The table below lists the calculated surface energy, ionisation energy and electron affinity of 10 films that contain carbon, obtained with PBEsol in VASP.

```json
[
  {"crystal": "Sc2CS(11-20)", "crystal structure": "P3m1", "film": "5.6 Å", "surface energy (J/m²)": 1.0, "ionisation energy (eV)": 3.5, "electron affinity (eV)": 2.49},
  {"crystal": "Ca2Y2As2C(11-20)", "crystal structure": "P-6m2", "film": "4.2 Å", "surface energy (J/m²)": 0.7, "ionisation energy (eV)": 3.0, "electron affinity (eV)": 2.82},
  {"crystal": "ZrSiC2(10-10)", "crystal structure": "P6_3mc", "film": "11.5 Å", "surface energy (J/m²)": 1.2, "ionisation energy (eV)": 3.1, "electron affinity (eV)": 3.01},
  {"crystal": "ScAlTeC(11-20)", "crystal structure": "R3m", "film": "11.4 Å", "surface energy (J/m²)": 0.7, "ionisation energy (eV)": 4.4, "electron affinity (eV)": 3.85},
  {"crystal": "VInC2(11-20)", "crystal structure": "R3m", "film": "10.2 Å", "surface energy (J/m²)": 1.6, "ionisation energy (eV)": 4.2, "electron affinity (eV)": 3.91},
  {"crystal": "VAlC2(11-20)", "crystal structure": "R3m", "film": "4.9 Å", "surface energy (J/m²)": 2.3, "ionisation energy (eV)": 4.1, "electron affinity (eV)": 4.03},
  {"crystal": "Si2CSO(010)", "crystal structure": "Cc", "film": "12.3 Å", "surface energy (J/m²)": 1.1, "ionisation energy (eV)": 6.1, "electron affinity (eV)": 4.11},
  {"crystal": "TiSiGeC(11-20)", "crystal structure": "P3m1", "film": "7.3 Å", "surface energy (J/m²)": 1.0, "ionisation energy (eV)": 4.5, "electron affinity (eV)": 4.13},
  {"crystal": "SiGe5C6(10-10)", "crystal structure": "P31m", "film": "9.5 Å", "surface energy (J/m²)": 1.1, "ionisation energy (eV)": 4.6, "electron affinity (eV)": 4.23},
  {"crystal": "Si2Ge3C(11-20)", "crystal structure": "P3m1", "film": "7.4 Å", "surface energy (J/m²)": 1.0, "ionisation energy (eV)": 4.7, "electron affinity (eV)": 4.66}
]
```

If the rows are compared pairwise, the one with the higher ionisation energy usually also has the larger electron affinity. Against the tendency, ScAlTeC(11-20) combines a higher ionisation energy than VAlC2(11-20) (4.4 eV against 4.1 eV) with an electron affinity that is smaller (3.85 eV against 4.03 eV). We find a further exception in Si2CSO(010) and SiGe5C6(10-10). Although Si2CSO(010) has the higher ionisation energy of the two, 6.1 eV compared with 4.6 eV, its electron affinity (4.11 eV) is smaller than that of SiGe5C6(10-10) (4.23 eV). Averaged over the 3 crystals that contain germanium, the electron affinity comes to 4.34 eV, compared with 3.46 eV for the rest. Reading down the column, Si2Ge3C(11-20) has the largest electron affinity, 4.66 eV, and Sc2CS(11-20) the smallest, 2.49 eV.